Calculated electron affinity, band gap and ionisation energy of films with (001) faces that contain oxygen

The table lists electron affinity, band gap and ionisation energy for 14 films with (001) faces that contain oxygen, calculated with LDA in CP2K. The calculations use structures relaxed previously with PBEsol.

```
crystal,crystal structure,film,electron affinity (eV),band gap (eV),ionisation energy (eV)
SiGeO4(001),P2_1,21.1 Å,5.657,2.535,8.2
TiGe2O6(001),C2,5.8 Å,5.297,2.282,7.6
ZrO2(001),P2_1/c,7.8 Å,3.816,3.714,7.5
BiVO4(001),I4_1/a,11.6 Å,5.430,2.079,7.5
Al2Ga2SiO8(001),C2/m,7.4 Å,5.452,1.558,7.0
SiGeN2O(001),P2_1,4.8 Å,4.329,2.552,6.9
PbSO3(001),Pnma,6.8 Å,3.101,3.233,6.3
NaScSi2O6(001),C2/c,7.7 Å,4.180,1.661,5.8
PbGeO3(001),C2/m,13.4 Å,4.477,1.243,5.7
ZrSO(001),P2_13,8.5 Å,3.238,1.915,5.2
Sc2SnO5(001),Cmcm,5.2 Å,2.235,2.849,5.1
CaMgO4(001),P2_1/c,10.3 Å,1.732,3.050,4.8
Mg2ZnO3(001),I4/mmm,12.7 Å,2.602,2.056,4.7
YCrO3(001),Pnma,10.4 Å,3.863,0.351,4.2
```

Sorting by ionisation energy roughly sorts by electron affinity as well, with larger electron affinities mostly among crystals of higher ionisation energy. Not every pair fits. Although the ionisation energy of ZrO2(001) is higher than that of PbGeO3(001) (7.5 eV, 5.7 eV), its electron affinity, 3.816 eV, is smaller than the 4.477 eV of PbGeO3(001). The electron affinity ranges from 1.732 eV for CaMgO4(001) to 5.657 eV for SiGeO4(001).